Listed are 10 crystals that contain nitrogen with their bulk modulus, transverse speed of sound and formation energy, as calculated with SevenNet-0 in SevenNet 0.13.0.

```
crystal	bulk modulus (GPa)	transverse speed of sound (km/s)	formation energy (eV/atom)
HfSi5N8 (Pm)	198.57	3.786	-1.113
NbCrMoN3 (Imm2)	258.28	2.619	-0.546
HfTi2MoN4 (P4mm)	263.99	3.130	-1.367
Ti4WN5 (Immm)	301.38	3.646	-1.446
Y3InP2N2 (P4/mmm)	107.11	3.197	-0.961
GaAlN2 (P3m1)	190.31	4.576	-0.989
HfTiN2 (Cm)	286.05	3.354	-1.803
Al3GaIn2P2N4 (P1)	99.48	2.920	-0.456
Ge2N2O (Cmc2_1)	71.32	3.470	-0.595
Si3GeN4O2 (P1)	116.92	4.939	-1.413
```

Crystals with a higher formation energy mostly have a lower bulk modulus. One exception is NbCrMoN3 compared with Si3GeN4O2: its formation energy is higher (-0.546 eV/atom against -1.413 eV/atom), but its bulk modulus is higher (258.28 GPa against 116.92 GPa).